The table below collects the change in volume per atom and distance to the site's neighbours for 7 point defects in crystals that contain lead, computed with PBEsol in VASP.

```
crystal	crystal structure	defect	change in volume (%)	mean distance to neighbours (Å)
SiPbC2	P-4m2	Al-doped, cell of 32 atoms	-2.47	2.040
Pb5Te4Se	R-3m	6.67% Al	-1.97	2.921
Pb8SeS7	P2/m	12.5% Sb	-1.45	2.827
Ca2Au2Pb	P4/mbm	As-doped, cell of 30 atoms	-1.39	3.385
BaHgPb	C2/m	12.5% Sr	-0.88	3.820
Pb3TeSe2	P-3m1	Sb-doped, −1.5% biaxial strain in the (0001) plane, cell of 24 atoms	-0.46	3.116
Au2Pb	cubic Laves	25% Bi	0.00	3.330
```

Nothing in the table has a change in volume per atom above that of Au2Pb with 25% Bi, 0.00 %, or below that of Al-doped SiPbC2, -2.47 %. Broadly, crystals with a larger change in volume per atom also have a larger distance to the site's neighbours, though not every pair follows this. Not every pair fits. With -0.46 %, Sb-doped Pb3TeSe2 has a larger change in volume per atom than As-doped Ca2Au2Pb (-1.39 %), and still its distance to the site's neighbours of 3.116 Å is smaller than that of As-doped Ca2Au2Pb, 3.385 Å. If you put Au2Pb with 25% Bi next to BaHgPb with 12.5% Sr, you see the tendency fail again. The change in volume per atom of Au2Pb with 25% Bi is larger (0.00 % against -0.88 %), but its distance to the site's neighbours (3.330 Å) is smaller than that of BaHgPb with 12.5% Sr (3.820 Å).